## Density of states near the Fermi level and distance to the site's neighbours of point defects in crystals that contain zinc

For 10 point defects in crystals that contain zinc, we worked out the density of states near the Fermi level and distance to the site's neighbours. The method was r2SCAN, and the program was the unnamed code. The table shows the values.

| crystal | crystal structure | defect | DOS within 0.4 eV of the Fermi level (states/eV per atom) | mean distance to neighbours (Å) |
|---|---|---|---|---|
| Zn5Au | P-62m | 6.67% Al | 0.19 | 2.77 |
| ZnSiAs2 | R3m | 7.69% Ga | 0.12 | 2.43 |
| La2Zn17 | R-3m | Zr-doped, cell of 38 atoms | 0.23 | 3.24 |
| CaZn2Sb2 | P-3m1 | Cu-doped, cell of 30 atoms | 0.11 | 2.67 |
| Ba3Zn2Au2P4 | P-3m1 | Hg-doped, cell of 44 atoms | 0.14 | 2.68 |
| ZnPb | CsCl type | Cd-doped, cell of 32 atoms | 0.44 | 3.24 |
| ZnCdO2 | R-3m | 7.14% Cl | 0.04 | 2.57 |
| Na6ZnSn2 | C2/m | 12.5% Sb | 0.14 | 2.59 |
| BaMg2Zn2Si3 | P-4m2 | La-doped, cell of 32 atoms | 0.14 | 3.39 |
| ZnAgPt2 | P4/mmm | Li-doped, cell of 32 atoms | 0.39 | 2.73 |

In most cases, a higher density of states near the Fermi level goes with a larger distance to the site's neighbours. There may be exceptions. Li-doped ZnAgPt2 does not fit the trend when compared with La-doped BaMg2Zn2Si3. It has the higher density of states near the Fermi level of the two (0.39 states/eV per atom and 0.14 states/eV per atom). However, its distance to the site's neighbours is smaller (2.73 Å and 3.39 Å). Cd-doped ZnPb has the highest density of states near the Fermi level in the table, at 0.44 states/eV per atom. ZnCdO2 with 7.14% Cl has the lowest density of states near the Fermi level, at 0.04 states/eV per atom.